Calculated formation energy, mean nearest-neighbour distance and density for crystals that contain tantalum

Using VASP 6.6.1 with PBE, we calculated the formation energy, mean nearest-neighbour distance and density for 20 crystals that contain tantalum. The table shows what came out. The column with the mean atomic mass needs no calculation, since the formula fixes it.

| crystal | formation energy (eV/atom) | mean atomic mass (u) | mean nearest-neighbour distance (Å) | density (g/cm³) |
|---|---|---|---|---|
| TaSi8SnC10 (Pm) | −0.01 | 32.2 | 1.919 | 4.7 |
| LuTa2AlSe8 (Cm) | −0.78 | 99.6 | 2.462 | 6.2 |
| NaLiTaO2 (P3m1) | −1.62 | 48.6 | 2.128 | 6.3 |
| TaAgO3 (Cmcm) | −1.93 | 67.4 | 1.974 | 6.3 |
| BaSrYTaO6 (F-43m) | −3.16 | 59.1 | 2.225 | 6.5 |
| KLaTaInO6 (P4mm) | −2.56 | 57.0 | 2.165 | 6.7 |
| Ba2TaFeO6 (P4/mmm) | −2.55 | 60.7 | 2.164 | 7.3 |
| Ta2GeSnO8 (I-4) | −2.10 | 56.8 | 1.926 | 8.1 |
| TaAl2Ag (I4/mmm) | 0.13 | 85.7 | 2.834 | 8.5 |
| Ti3Ta3Si2B (P31m) | −0.59 | 83.7 | 2.521 | 9.2 |
| TaP2 (I4/mmm) | −0.50 | 81.0 | 2.676 | 9.3 |
| TaW3Si8 (Pmmm) | −0.36 | 79.8 | 2.633 | 9.5 |
| Ta3V2CrC6 (P-6) | 0.00 | 64.1 | 2.040 | 9.7 |
| TiTaC (Cmmm) | −0.64 | 80.3 | 2.135 | 9.8 |
| TaO2 (I4_1/a) | −2.61 | 71.0 | 1.985 | 9.9 |
| Ta5As6 (P6_3/mcm) | −0.20 | 123.1 | 2.606 | 10.8 |
| TaNbN2 (C2/m) | −0.96 | 75.5 | 2.152 | 11.5 |
| ZrHfTaN3 (P2_1/m) | −1.48 | 82.1 | 2.225 | 11.9 |
| ZrTa5C6 (C2/m) | −0.71 | 89.0 | 2.238 | 12.9 |
| TaWMo2 (Heusler) | −0.14 | 139.2 | 2.771 | 14.1 |

The mean nearest-neighbour distance spans from 1.919 Å for TaSi8SnC10 to 2.834 Å for TaAl2Ag. As a rule of thumb for this table, the mean nearest-neighbour distance is larger in crystals whose mean atomic mass is higher.

The tendency does not hold everywhere. Compare TaO2 and KLaTaInO6: the mean atomic mass is 71.0 u for TaO2 and 57.0 u for KLaTaInO6, while the mean nearest-neighbour distance is 1.985 Å for TaO2 and 2.165 Å for KLaTaInO6, so the mean nearest-neighbour distance of TaO2 is smaller. The tendency does not hold for TiTaC and BaSrYTaO6 either. The mean atomic mass is higher for TiTaC (80.3 u) than for BaSrYTaO6 (59.1 u), but the mean nearest-neighbour distance of TiTaC is smaller, 2.135 Å as opposed to 2.225 Å. Compare TaP2 and TiTaC. Their mean atomic masses are close, at 81.0 u and 80.3 u, while the mean nearest-neighbour distance is 2.676 Å for TaP2 and 2.135 Å for TiTaC.

Not every crystal in this set is necessarily one that can be made. Calculations like these do not settle that question, and some of the entries exist only on paper.